We ran PBE+D3(BJ) in GPAW on 9 crystals that contain selenium. What came out is the density of states near the Fermi level, volume per atom and density you see in the table.

| crystal | DOS within 0.2 eV of the Fermi level (states/eV per atom) | volume per atom (Å³) | density (g/cm³) |
|---|---|---|---|
| Re2Te3Se (P3m1) | 0.87 | 23.04 | 10.0 |
| BiSe (rock salt) | 0.73 | 27.97 | 8.5 |
| TaMoSe4 (P-6m2) | 0.44 | 20.49 | 8.0 |
| NbBiSe4 (P-6m2) | 0.84 | 23.93 | 7.1 |
| TaBiSe2S2 (Cm) | 0.27 | 23.92 | 7.1 |
| LuNbSe6 (Pm) | 0.25 | 22.17 | 6.9 |
| NbSn2Se2S4 (Cm) | 0.23 | 22.79 | 5.0 |
| TiSeS (P6_3mc) | 0.27 | 19.71 | 4.5 |
| Ge2SeS3 (P3m1) | 0.15 | 20.03 | 4.4 |

Now compare the density with the density of states near the Fermi level. A higher density mostly comes with a higher density of states near the Fermi level. But look at TaMoSe4 and NbBiSe4. TaMoSe4 has the higher density, 8.0 g/cm³ against 7.1 g/cm³. Yet its density of states near the Fermi level is lower: 0.44 states/eV per atom against 0.84 states/eV per atom. The density runs from 4.4 g/cm³ for Ge2SeS3 up to 10.0 g/cm³ for Re2Te3Se. Now group them. Crystals that contain sulfur: 4 of them, mean density 5.2 g/cm³. All the others: mean density 8.1 g/cm³.